## Calculated surface energy, work function and mean nearest-neighbour distance of films with (010) faces

Using GPAW 26.7.0 at the PBEsol level, we obtain the surface energy, work function and mean nearest-neighbour distance of 15 films with (010) faces, listed in the table.

<table>
<tr><th>crystal</th><th>crystal structure</th><th>film</th><th>surface energy (J/m²)</th><th>work function (eV)</th><th>mean nearest-neighbour distance (Å)</th></tr>
<tr><td>Co2AsP(010)</td><td>Pmn2_1</td><td>10.4 Å</td><td>1.910</td><td>4.8</td><td>2.24</td></tr>
<tr><td>AlCu(010)</td><td>P2_1/m</td><td>5.4 Å</td><td>1.512</td><td>4.2</td><td>2.42</td></tr>
<tr><td>FeNiB2(010)</td><td>Pmn2_1</td><td>15.3 Å</td><td>2.810</td><td>4.6</td><td>1.95</td></tr>
<tr><td>NiPdGe2(010)</td><td>Pmc2_1</td><td>12.0 Å</td><td>1.710</td><td>4.4</td><td>2.40</td></tr>
<tr><td>PdSeS(010)</td><td>P2_1/c</td><td>11.5 Å</td><td>0.644</td><td>4.8</td><td>2.27</td></tr>
<tr><td>Cu2GeSe3(010)</td><td>Imm2</td><td>5.8 Å</td><td>0.372</td><td>4.9</td><td>2.33</td></tr>
<tr><td>NbW3(010)</td><td>Cmmm</td><td>6.8 Å</td><td>3.431</td><td>4.8</td><td>2.70</td></tr>
<tr><td>PdSe2(010)</td><td>Pa-3</td><td>6.3 Å</td><td>0.329</td><td>5.0</td><td>2.46</td></tr>
<tr><td>AgAu(010)</td><td>Pmmn</td><td>6.1 Å</td><td>1.147</td><td>4.7</td><td>2.84</td></tr>
<tr><td>ZnAl2Ga2Pt(010)</td><td>R3m</td><td>4.2 Å</td><td>1.131</td><td>4.4</td><td>2.51</td></tr>
<tr><td>Ba3Al2Si2(010)</td><td>Immm</td><td>5.0 Å</td><td>0.658</td><td>2.1</td><td>2.80</td></tr>
<tr><td>TaNb(010)</td><td>Cmmm</td><td>9.3 Å</td><td>2.436</td><td>4.7</td><td>2.75</td></tr>
<tr><td>ZrTiSi4(010)</td><td>Amm2</td><td>3.6 Å</td><td>2.232</td><td>4.4</td><td>2.44</td></tr>
<tr><td>TaNbAsP(010)</td><td>Cm</td><td>6.7 Å</td><td>2.690</td><td>4.7</td><td>2.48</td></tr>
<tr><td>NbWO4(010)</td><td>Cmmm</td><td>10.6 Å</td><td>1.336</td><td>4.6</td><td>1.95</td></tr>
</table>

The work function does not follow the surface energy in any clear way across these crystals.